In this example, 10 crystals that contain zinc are compared. Their density and mean nearest-neighbour distance were calculated with MACE-MPA-0, using MACE.

```
crystal     structure  density (g/cm³)  mean nearest-neighbour distance (Å)
Zn3HgSeS3        P3m1              5.2                               2.4054
CdZnS2             Cm              4.4                               2.4117
Mg2Zn             R32              3.2                               2.9904
LiLa2ZnIn2      P-6m2              6.1                               3.0399
Na2ZnO2        P2_1/c              3.5                               2.1144
Zn5Te2SeS2       Imm2              4.9                               2.4969
ZnNi3C          Pm-3m              8.0                               2.0329
Mg2ZnCdO4        Pmm2              5.6                               2.1458
ZnCdGe2O4          Pm              5.4                               2.0354
MgZn3O4           R3m              4.8                               1.9999
```

A clear link between density and mean nearest-neighbour distance is not apparent in this set of crystals. The lowest density in this set, 3.2 g/cm³, belongs to Mg2Zn, and the highest density, 8.0 g/cm³, belongs to ZnNi3C.